### Calculated density, band gap and mean nearest-neighbour distance of crystals that contain aluminium

For 11 crystals that contain aluminium, the density, band gap and mean nearest-neighbour distance were calculated with revPBE+D3(BJ) using VASP, and the results are collected in the following table. The column for the mean atomic mass requires no calculation, as its values are determined by the chemical formula alone.

```
crystal,mean atomic mass (u),density (g/cm³),band gap (eV),mean nearest-neighbour distance (Å)
AlB5N6 (P-6m2),13.8,2.4,2.2,1.53
Al2Ga3InN6 (P3m1),38.5,5.4,0.8,1.93
AlCuSeS (R3m),50.4,4.3,0.4,2.25
NaAlSeS (R3m),40.3,2.7,1.1,2.32
Al2Ga3InP6 (P3m1),47.0,3.8,1.1,2.36
AlGaAsP (R3m),50.7,4.0,1.4,2.37
Al2AsP (P-4m2),40.0,3.1,1.2,2.38
AlInAsP (Pmm2),61.9,4.3,1.2,2.44
Al2GaAs3 (P3m1),58.1,4.3,1.3,2.44
Al2SbAs (R3m),62.7,4.1,0.6,2.50
Al3Sb2As (Imm2),66.6,4.2,1.1,2.52
```

Of the crystals listed, Al3Sb2As has the largest mean nearest-neighbour distance (2.52 Å), while the smallest mean nearest-neighbour distance belongs to AlB5N6 (1.53 Å). Sorting the crystals by mean nearest-neighbour distance reveals a general tendency for the mean atomic mass to be higher where the mean nearest-neighbour distance is larger. Comparing Al2AsP with AlCuSeS shows a departure from the tendency: Al2AsP has the larger mean nearest-neighbour distance (2.38 Å versus 2.25 Å) but the lower mean atomic mass (40.0 u versus 50.4 u). It should be kept in mind that such calculations say nothing about whether each of these crystals can be made. Some are known only on paper.